The following table gives formation energy, mean nearest-neighbour distance and minimum direct gap for 14 crystals of space group R3m that contain sulfur. Each value is a calculated one. The method is r2SCAN+rVV10, and the program is VASP.

| crystal | formation energy (eV/atom) | mean nearest-neighbour distance (Å) | minimum direct gap (eV) |
|---|---|---|---|
| MgHgS2 | -0.80 | 2.4921 | 1.1 |
| SnPb4TeS4 | -0.64 | 2.9740 | 0.5 |
| CdSnS2 | -0.45 | 2.5382 | 0.9 |
| MgPbS2 | -1.02 | 2.5342 | 1.9 |
| Bi2Te2S | -0.31 | 2.9725 | 1.1 |
| MoSeS | -0.90 | 2.4485 | 1.7 |
| Mo4TeS7 | -0.95 | 2.4306 | 1.6 |
| W4TeS7 | -0.85 | 2.4343 | 1.7 |
| As2Te2S | 0.01 | 2.7311 | 0.7 |
| MgCdS2 | -1.25 | 2.4626 | 2.4 |
| GeSnTeS | -0.24 | 2.7670 | 0.5 |
| WSeS | -0.78 | 2.4491 | 1.8 |
| HgPbS2 | -0.39 | 2.5968 | 1.3 |
| GeSb2S4 | -0.26 | 2.6400 | 0.2 |

The formation energy ranges from -1.25 eV/atom for MgCdS2 to 0.01 eV/atom for As2Te2S. The minimum direct gap tends to fall as the formation energy rises. When the formation energy is higher, the minimum direct gap is mostly smaller. Bi2Te2S and SnPb4TeS4 go against this trend. Bi2Te2S has the higher formation energy of the two, -0.31 eV/atom against -0.64 eV/atom. Yet its minimum direct gap is larger: 1.1 eV against 0.5 eV. WSeS and Mo4TeS7 are another exception. WSeS has the higher formation energy, with -0.78 eV/atom against -0.95 eV/atom. Yet its minimum direct gap is larger than that of Mo4TeS7, with 1.8 eV against 1.6 eV. Among these crystals, 3 contain magnesium. Their mean formation energy is -1.02 eV/atom. For the rest it is -0.52 eV/atom.